Here are 11 crystals of two elements with their density of states near the Fermi level and formation energy, calculated with r2SCAN+SOC using the unnamed plane-wave code.

```
crystal,structure,DOS within 0.2 eV of the Fermi level (states/eV per atom),formation energy (eV/atom)
V4C3,Cmmm,0.6,-0.6285
Mo3N,P6_322,0.6,-0.2063
InAu5,R32,0.3,-0.0937
AuPt7,Fm-3m,1.3,0.0286
ThSi2,I4_1/amd,0.6,-0.6150
ThSb2,P4/nmm,0.4,-0.9310
V7Cu,Im-3m,1.3,0.0511
Pd5Mo,P-62m,0.9,-0.0481
ThPb2,P4/nmm,0.5,-0.3643
HfC,rock salt,0.1,-1.1425
V6Mo,R-3,1.4,-0.0436
```

On the whole, the density of states near the Fermi level rises with the formation energy in this table. Compare InAu5 with V4C3. The formation energy of InAu5 is higher (-0.0937 eV/atom against -0.6285 eV/atom), and still its density of states near the Fermi level of 0.3 states/eV per atom is lower than that of V4C3, which is 0.6 states/eV per atom. The 3 crystals that contain thorium have a mean formation energy of -0.6368 eV/atom, and the others one of -0.2604 eV/atom.